We calculated the Young's modulus and elastic constant C11 of 14 crystals of two elements with rSCAN, using GPAW 26.7.0, and collected the results in the table below.

<table>
<tr><th>crystal</th><th>Young's modulus (GPa)</th><th>C11 (GPa)</th></tr>
<tr><td>AlNi (CsCl type)</td><td>206</td><td>225.5</td></tr>
<tr><td>PbSe (rock salt)</td><td>75</td><td>128.2</td></tr>
<tr><td>AlAs (zinc blende)</td><td>113</td><td>117.2</td></tr>
<tr><td>InP (zinc blende)</td><td>90</td><td>98.9</td></tr>
<tr><td>AlSb (zinc blende)</td><td>82</td><td>86.5</td></tr>
<tr><td>InAs (zinc blende)</td><td>75</td><td>82.2</td></tr>
<tr><td>LaZn (CsCl type)</td><td>69</td><td>71.8</td></tr>
<tr><td>CuCl (zinc blende)</td><td>25</td><td>64.9</td></tr>
<tr><td>CuBr (zinc blende)</td><td>31</td><td>57.4</td></tr>
<tr><td>BaCl2 (fluorite)</td><td>34</td><td>55.6</td></tr>
<tr><td>CuI (zinc blende)</td><td>41</td><td>54.7</td></tr>
<tr><td>TlCl (rock salt)</td><td>18</td><td>49.5</td></tr>
<tr><td>TlBr (rock salt)</td><td>18</td><td>44.9</td></tr>
<tr><td>RbI (rock salt)</td><td>14</td><td>26.8</td></tr>
</table>

Looking at the Young's modulus, AlNi comes out on top with 206 GPa, and RbI comes last with 14 GPa. On the whole, the Young's modulus goes up with the elastic constant C11: where the elastic constant C11 is higher, the Young's modulus is mostly higher too. One exception is CuCl compared with CuI: CuCl has the higher elastic constant C11 of the two (64.9 GPa against 54.7 GPa), yet its Young's modulus is lower (25 GPa against 41 GPa).